Listed below are the elastic constant C13 and density of states near the Fermi level of 7 crystals of space group P4/mmm, as calculated using PBE and the GPAW code.

```
crystal	C13 (GPa)	DOS within 0.2 eV of the Fermi level (states/eV per atom)
Hf2TaNbC4	111	0.28
HfTaC2	111	0.27
ZrHfSi2	38	0.24
TaNbSi2	47	0.65
MgSnSe2	19	0.08
Ga2CoRu	147	0.61
TiTaW2	178	1.24
```

The elastic constant C13 is highest for TiTaW2 (178 GPa) and lowest for MgSnSe2 (19 GPa). In general, a higher elastic constant C13 is accompanied by a higher density of states near the Fermi level. An exception is Hf2TaNbC4: its elastic constant C13 (111 GPa) is higher than that of TaNbSi2 (47 GPa), yet its density of states near the Fermi level (0.28 states/eV per atom) is lower than that of TaNbSi2 (0.65 states/eV per atom).